Calculated mean nearest-neighbour distance and density, crystals of three elements

The table covers 9 crystals of three elements. Their mean nearest-neighbour distance and density were not measured but calculated, using PET-OMat-S+D3(BJ) as implemented in UPET. The column of mean atomic mass was derived from the chemical formula alone and was not calculated.

```
crystal           mean nearest-neighbour distance (Å)  density (g/cm³)  mean atomic mass (u)
AgNbO3 (R3c)                                   2.0139             6.62                 49.75
MoSeS (P3m1)                                   2.4521             6.18                 68.99
ZrSnSe4 (P-3m1)                                2.7075             5.79                 87.64
Sn2Se3S (P3m1)                                 2.6910             5.65                 84.40
Ga4Se3S (Pm)                                   2.4267             4.79                 68.48
Al4Sb3As (P-43m)                               2.5609             4.14                 68.52
Si7SnC8 (R3m)                                  1.8905             3.91                 25.71
BeSiN2 (I-42d)                                 1.7494             3.26                 16.28
Na3LiF4 (Pm-3m)                                2.2553             2.75                 18.99
```

The density was highest for AgNbO3 and lowest for Na3LiF4, with values of 6.62 g/cm³ and 2.75 g/cm³. A higher density tended to go with a higher mean atomic mass in this table. AgNbO3 and Sn2Se3S did not fit this. The density of AgNbO3 was higher (6.62 g/cm³ against 5.65 g/cm³), but its mean atomic mass, 49.75 u, was lower than the 84.40 u of Sn2Se3S. The lower density of Sn2Se3S comes entirely from the space its atoms occupy. Its volume per atom is 24.83 Å³, compared with 12.47 Å³ for AgNbO3, and this more than offsets its heavier atoms. The 4 crystals that contain selenium averaged 5.60 g/cm³ in density, while all other crystals averaged 4.14 g/cm³.